We ran PET-OMat-S calculations in UPET 0.3.1 on 6 films that contain tin and collected their surface energy and mean nearest-neighbour distance in the table below.

| crystal | crystal structure | film | surface energy (J/m²) | mean nearest-neighbour distance (Å) |
|---|---|---|---|---|
| SiSnC2(11-20) | R3m | 8.3 Å | 1.780 | 1.9218 |
| CoPdSn2(10-10) | P-3m1 | 3.4 Å | 0.978 | 2.5615 |
| PtSnSe(001) | P2_13 | 9.5 Å | 0.695 | 2.5410 |
| SnPb(001) | Pmma | 13.4 Å | 0.494 | 2.9424 |
| CuAgSn(001) | I4/mmm | 12.6 Å | 0.456 | 2.7379 |
| Ga3Sn(010) | Cm | 7.8 Å | 0.224 | 2.6003 |

The surface energy ranges from 0.224 J/m² for Ga3Sn(010) up to 1.780 J/m² for SiSnC2(11-20). Where the mean nearest-neighbour distance is larger, the surface energy is usually lower. Take SnPb(001) (mean nearest-neighbour distance 2.9424 Å, surface energy 0.494 J/m²) and Ga3Sn(010) (mean nearest-neighbour distance 2.6003 Å, surface energy 0.224 J/m²). The first has the larger mean nearest-neighbour distance, but its surface energy is higher, which goes against the trend. Although CoPdSn2(10-10) and Ga3Sn(010) are close in mean nearest-neighbour distance (2.5615 Å and 2.6003 Å), they are well apart in surface energy (0.978 J/m² and 0.224 J/m²).